## Results for crystals of space group R-3: formation energy and band gap

You'll find 10 crystals of space group R-3 listed below together with their formation energy and band gap, each calculated with PBEsol using VASP 6.6.1.

```
crystal    formation energy (eV/atom)  band gap (eV)
ScAgGe2O6                     -1.8562          1.805
Ti3SnO8                       -2.6299          1.660
Ba2Zr7O16                     -3.4677          3.770
MnSnO3                        -1.5687          0.000
CrMo2N3                       -0.6365          0.000
NiPt3As8                      -0.4738          0.000
TaV6N7                        -1.2022          0.000
Na2NbBiO6                     -1.8799          1.135
Al10CoMo                      -0.1342          0.000
InCu3S3                       -0.2887          0.000
```

In most cases a higher formation energy goes with a smaller band gap, although there are exceptions. ScAgGe2O6 has a higher formation energy than Ti3SnO8 (-1.8562 eV/atom against -2.6299 eV/atom), but its band gap, 1.805 eV, is larger than that of Ti3SnO8, 1.660 eV. Al10CoMo has the highest formation energy in the table, at -0.1342 eV/atom, and Ba2Zr7O16 the lowest, at -3.4677 eV/atom. The mean formation energy is -2.2805 eV/atom for the 5 crystals that contain oxygen and -0.5471 eV/atom for all the others.